## Maximum zone-centre phonon frequency without LO shift, minimum optical phonon frequency and density for a set of crystals that contain tantalum

The table lists the maximum zone-centre phonon frequency without LO shift, minimum optical phonon frequency and density of 13 crystals that contain tantalum, calculated with PET-MAD-S 1.6 in UPET. Unlike the other columns, the mean atomic mass is determined by the formula alone and was not calculated.

\begin{tabular}{lrrrr}
\hline
crystal & mean atomic mass (u) & max. phonon at Γ, no LO shift (cm⁻¹) & min. optical phonon at Γ (cm⁻¹) & density (g/cm³) \\
\hline
Ta2WMo2 (C2/m) & 147.53 & 200.2 & 105.2 & 14.77 \\
TaNbW2As8 (Cm) & 103.41 & 271.9 & 70.7 & 9.69 \\
TaNbSiGe (Pmmm) & 93.64 & 345.2 & -90.0 & 9.48 \\
Ta2NbAl12W (Pmmm) & 60.15 & 373.7 & 103.1 & 6.47 \\
Ta3VS10 (Amm2) & 65.31 & 498.2 & -62.4 & 3.91 \\
TaNb2N3 (R32) & 68.13 & 560.1 & 218.5 & 10.41 \\
NaTaO3 (cubic perovskite) & 50.39 & 562.7 & -71.5 & 6.81 \\
TaNbC2 (R-3m) & 74.47 & 608.5 & 79.5 & 11.02 \\
TaMoN2 (P-6m2) & 76.23 & 653.7 & 112.7 & 12.23 \\
HfTa3C2 (C2/m) & 124.23 & 663.8 & 109.6 & 14.44 \\
TiTa3C3 (R3m) & 89.54 & 692.1 & 75.3 & 12.38 \\
Ta2NbWO8 (Imm2) & 63.89 & 754.3 & 112.0 & 9.13 \\
TaSi4C5 (P3m1) & 35.33 & 877.4 & 95.4 & 5.29 \\
\hline
\end{tabular}

- Ta2WMo2 and Ta3VS10 mark the two ends of the density range, at 14.77 g/cm³ and 3.91 g/cm³ respectively.
- A higher density is, for most entries, accompanied by a higher mean atomic mass.
- This does not apply to every pair. NaTaO3 has a higher density than Ta3VS10 (6.81 g/cm³ and 3.91 g/cm³) and nevertheless a lower mean atomic mass (50.39 u and 65.31 u).
- The volume per atom is 27.73 Å³ for Ta3VS10 and 12.29 Å³ for NaTaO3. This difference is sufficient to make Ta3VS10 the less dense crystal even though its atoms are heavier, as density is the ratio of mean atomic mass to volume per atom.

Imaginary phonon frequencies are listed in the table as negative values. Any such value shows that the structure, in this form, is not stable.